## Crystals of 5 elements: calculated band gaps

The following table reports calculated band gaps for 15 crystals of 5 elements, obtained with SCAN in VASP 6.6.1. The geometries underlying these results were relaxed with PBEsol in a preceding step. The mean atomic mass is included for reference and is fixed by the formula, independent of the calculations.

| crystal | band gap (eV) | mean atomic mass (u) |
|---|---|---|
| LuScAlInO6 (R3) | 4.1 | 45.77 |
| YScTaNbO8 (P2) | 4.1 | 44.64 |
| LaTaSiGeO8 (I-4m2) | 3.5 | 45.71 |
| Y3ScSi6N8O6 (Cm) | 3.1 | 28.68 |
| Sc2Al2GaInN6 (P1) | 2.5 | 34.37 |
| Zn2AlInP2S2 (R3m) | 1.4 | 49.83 |
| Rb2SrSnIBr5 (Pmmm) | 1.4 | 90.37 |
| ScAlGaInSe6 (R3) | 1.3 | 73.03 |
| Y2Sc4AlGaN8 (Fmmm) | 0.8 | 35.40 |
| RbTiCuPN (Pmm2) | 0.5 | 48.37 |
| TiPdPt2Si3Ge (Pm) | 0.0 | 87.67 |
| Sc2TaVAl2As2 (Pm) | 0.0 | 65.70 |
| Ta4WMoC2N4 (Cm) | 0.0 | 90.30 |
| Al2GaSbAs2N2 (P3m1) | 0.0 | 52.91 |
| Ca3Au3SbAsP (P-6) | 0.0 | 104.31 |

In general, the band gap decreases as the mean atomic mass increases, so that a higher mean atomic mass mostly goes with a smaller band gap. Comparing Rb2SrSnIBr5 and Al2GaSbAs2N2 shows a deviation from this behaviour, since Rb2SrSnIBr5 combines a higher mean atomic mass (90.37 u against 52.91 u) with a band gap that is larger (1.4 eV against 0.0 eV). For the 4 crystals that contain oxygen, we obtain a mean band gap of 3.7 eV, while the rest average 0.7 eV.